# Crystals that contain vanadium: mean nearest-neighbour distance, density and minimum direct gap

We calculated the mean nearest-neighbour distance, density and minimum direct gap of 11 crystals that contain vanadium. The method was PBE. The calculations ran in Quantum ESPRESSO. The mean atomic mass was not calculated. It is taken from the formula.

```
crystal               mean nearest-neighbour distance (Å)  density (g/cm³)  mean atomic mass (u)  minimum direct gap (eV)
VTl3Se4 (I-43m)                                     2.645              6.6                122.50                     1.62
V2MnCoBi2 (R3m)                                     2.498              9.9                105.62                     0.26
VFeSb (half-Heusler)                                2.509              7.8                 76.18                     0.92
V2In4O7 (P-3m1)                                     1.995              4.7                 51.78                     0.77
TaVO5 (P4/nmm)                                      1.746              5.5                 44.56                     1.94
VInO4 (P2/c)                                        1.847              5.6                 38.29                     1.60
YVO4 (I4_1/a)                                       1.842              4.7                 33.97                     2.72
NbVO5 (Pmn2_1)                                      1.770              3.9                 31.98                     2.05
VInSi2O8 (I-4m2)                                    1.711              4.6                 29.16                     1.12
CaV2O6 (C2/m)                                       1.789              2.8                 26.44                     2.81
Li2NbVO6 (R3)                                       1.853              4.1                 25.37                     2.72
```

Compare the density with the minimum direct gap. Where the density is higher, the minimum direct gap tends to be smaller. Compare VTl3Se4 with V2In4O7. VTl3Se4 has a density of 6.6 g/cm³, V2In4O7 one of 4.7 g/cm³. Still, VTl3Se4 has a larger minimum direct gap, with 1.62 eV against 0.77 eV. Take the 8 crystals that contain oxygen. Their minimum direct gaps average 1.97 eV. The remaining crystals average 0.93 eV.